Band gap, mean nearest-neighbour distance, minimum optical phonon frequency and maximum zone-centre phonon frequency without LO shift of crystals that contain gallium

We calculate the band gap, mean nearest-neighbour distance, minimum optical phonon frequency and maximum zone-centre phonon frequency without LO shift of 10 crystals that contain gallium with PBE in the unnamed plane-wave code, and the following table reports the results.

\begin{tabular}{lrrrrr}
\hline
crystal & structure & band gap (eV) & mean nearest-neighbour distance (Å) & min. optical phonon at Γ (cm⁻¹) & max. phonon at Γ, no LO shift (cm⁻¹) \\
\hline
Cs2GaCuI6 & Fm-3m & 0.00 & 3.12 & -53 & 111 \\
GaSn & I-4m2 & 0.00 & 2.89 & 28 & 136 \\
GaCuTe2 & I-42d & 0.17 & 2.62 & 56 & 194 \\
GaIn2As3 & Imm2 & 0.00 & 2.55 & 52 & 235 \\
Ga13Ge2 & R-3m & 0.00 & 2.46 & 18 & 269 \\
Ti2AlGa & Pmmm & 0.00 & 2.80 & 144 & 308 \\
Ga4AsP3 & Amm2 & 1.10 & 2.40 & 69 & 343 \\
GaInO3 & R3c & 1.49 & 2.00 & 126 & 607 \\
AlGa5N6 & P31m & 2.09 & 1.94 & 144 & 670 \\
YAlGa4N6 & Cm & 2.00 & 1.96 & 137 & 704 \\
\hline
\end{tabular}

The mean band gap is 1.36 eV among the 3 crystals that contain aluminium and 0.39 eV among the others. Crystals with a larger mean nearest-neighbour distance mostly have a smaller band gap. Compare GaCuTe2 with Ga13Ge2. The mean nearest-neighbour distance of GaCuTe2 is larger (2.62 Å against 2.46 Å), while its band gap is larger (0.17 eV against 0.00 eV). In the table, a negative frequency denotes an imaginary one, and an imaginary frequency indicates that the structure is not stable in this form.